The table lists volume per atom, band gap and density for 12 crystals that contain selenium, all calculated with revPBE+D3(BJ) in CP2K.

| crystal | structure | volume per atom (Å³) | band gap (eV) | density (g/cm³) |
|---|---|---|---|---|
| Hg3Pb5Se4S4 | R3m | 33.306 | 0.000 | 6.49 |
| AlGa2InSe6 | R3 | 21.944 | 0.000 | 5.71 |
| Hg4Te2SeS | Pm | 30.991 | 0.000 | 7.83 |
| K5CuSe3 | P-62m | 33.584 | 0.840 | 2.72 |
| AgTe2Se | I4/mmm | 24.872 | 0.000 | 7.38 |
| LiGaSe2 | Ima2 | 22.140 | 0.464 | 4.40 |
| Cd2TeSe | P-4m2 | 31.176 | 0.601 | 5.74 |
| Ba2Ag2SeC | P-6m2 | 24.696 | 0.000 | 6.52 |
| BiSb3Te5Se | R3m | 30.111 | 0.000 | 7.12 |
| LiGaSe2 | P-4m2 | 22.125 | 1.464 | 4.40 |
| ZnPbSe2 | R-3m | 22.988 | 0.000 | 7.77 |
| CdHgTeSe | P3m1 | 31.505 | 0.000 | 6.85 |

At the top of the range, Hg4Te2SeS reaches a density of 7.83 g/cm³. At the bottom stands K5CuSe3 with 2.72 g/cm³. A tendency is clear: where the density is higher, the band gap is mostly smaller.

Cd2TeSe runs against this: its density is higher than that of AlGa2InSe6 (5.74 g/cm³ against 5.71 g/cm³), yet its band gap, 0.601 eV, is larger than the 0.000 eV of AlGa2InSe6. The density hardly separates AlGa2InSe6 (5.71 g/cm³) from Cd2TeSe (5.74 g/cm³). Their band gap, however, does: 0.000 eV for AlGa2InSe6 and 0.601 eV for Cd2TeSe. Not all of these crystals are known to exist outside calculations. Results of this kind do not show which ones can be made.